### Minimum direct gap, formation energy and effective hole mass of crystals that contain scandium

The table lists minimum direct gap, formation energy and effective hole mass for 8 crystals that contain scandium, calculated with PBEsol in CP2K 2026.2. The mean atomic mass column comes from the chemical formula, not from the calculations.

| crystal | structure | minimum direct gap (eV) | formation energy (eV/atom) | mean atomic mass (u) | hole mass (mₑ) |
|---|---|---|---|---|---|
| LiScO2 | P4_12_12 | 4.24 | −2.92 | 21.0 | 4.95 |
| Sc3TaO7 | C222_1 | 3.55 | −3.41 | 38.9 | 1.88 |
| LaScAl2O6 | Imm2 | 3.71 | −3.27 | 33.4 | 1.07 |
| ScInN2 | R3m | 1.31 | −0.86 | 46.9 | 0.90 |
| La3YSc4O12 | Im-3m | 2.52 | −3.35 | 43.9 | 0.70 |
| YScIn2N4 | R-3m | 1.90 | −0.92 | 52.4 | 0.59 |
| Sc2AlIn3N6 | Pmm2 | 1.09 | −0.77 | 45.4 | 0.47 |
| YScAl2N4 | P2/m | 0.57 | −1.53 | 30.5 | 0.46 |

- The largest effective hole mass in the table belongs to LiScO2 (4.95 mₑ), the smallest to YScAl2N4 (0.46 mₑ).
- A larger effective hole mass generally goes with a larger minimum direct gap, though not in every case.
- Compare Sc3TaO7 and LaScAl2O6: effective hole mass is 1.88 mₑ and 1.07 mₑ, minimum direct gap is 3.55 eV and 3.71 eV. So Sc3TaO7 has the larger effective hole mass but the smaller minimum direct gap.
- Mean effective hole mass: 2.15 mₑ for the 4 crystals that contain oxygen, 0.60 mₑ for the rest.